The table below lists the band gap and interlayer binding energy of 6 sheets that contain tin, as calculated with PBE+D3(BJ) in GPAW.

\begin{tabular}{lrrr}
\hline
crystal & form & band gap (eV) & binding energy of the two layers (J/m²) \\
\hline
SnS2 & turned 180°, S over S & 1.47 & 0.1841 \\
SnSeS & turned 180°, S over Se & 0.57 & 0.1918 \\
ZnSnTe2 & turned 180°, Te over Te & 0.30 & 0.2045 \\
SnSe2 & parallel, Se over Se & 0.71 & 0.2067 \\
SnTe2 & parallel, Te over Te & 0.00 & 0.2388 \\
SnTeSe & turned 180°, Te over Sn & 0.00 & 0.3877 \\
\hline
\end{tabular}

The interlayer binding energy ranges from 0.1841 J/m² for SnS2 to 0.3877 J/m² for SnTeSe. On the whole, interlayer binding energy and band gap move in opposite directions across the table, although individual crystals depart from this. The comparison of SnSe2 with SnSeS runs against this tendency. Although the interlayer binding energy of SnSe2 is higher, at 0.2067 J/m² compared with 0.1918 J/m², its band gap of 0.71 eV is larger than the 0.57 eV of SnSeS. Taking separately the 3 crystals that contain tellurium, one obtains a mean interlayer binding energy of 0.2770 J/m². The other crystals give a mean of 0.1942 J/m².